For 8 crystals of three elements, the band gaps were calculated with PBE0, using the unnamed plane-wave code. The results are collected in the table that follows. Mean atomic masses follow from the chemical formulas and are therefore not computed quantities.

```
crystal,structure,mean atomic mass (u),band gap (eV)
PbZrO3,Amm2,69.3,4.4
CdAl2O4,spinel,32.9,5.3
GaGeTe,R-3m,90.0,1.5
CsPbCl3,cubic perovskite,89.3,3.2
TlGaSe2,C2/c,108.0,2.5
BaHCl,P4/nmm,57.9,5.1
GaAl3As4,Amm2,56.3,2.6
KNbO3,Amm2,36.0,4.4
```

Where the mean atomic mass is higher, the band gap is generally smaller. The tendency does not hold everywhere. For PbZrO3, the mean atomic mass is 69.3 u, above the 56.3 u of GaAl3As4, but the band gap of PbZrO3, 4.4 eV, is larger than that of GaAl3As4, 2.6 eV. Averaged over the 3 crystals that contain gallium, the band gap is 2.2 eV. For the remainder, the average is 4.5 eV. The largest band gap in the table belongs to CdAl2O4 (5.3 eV), the smallest to GaGeTe (1.5 eV).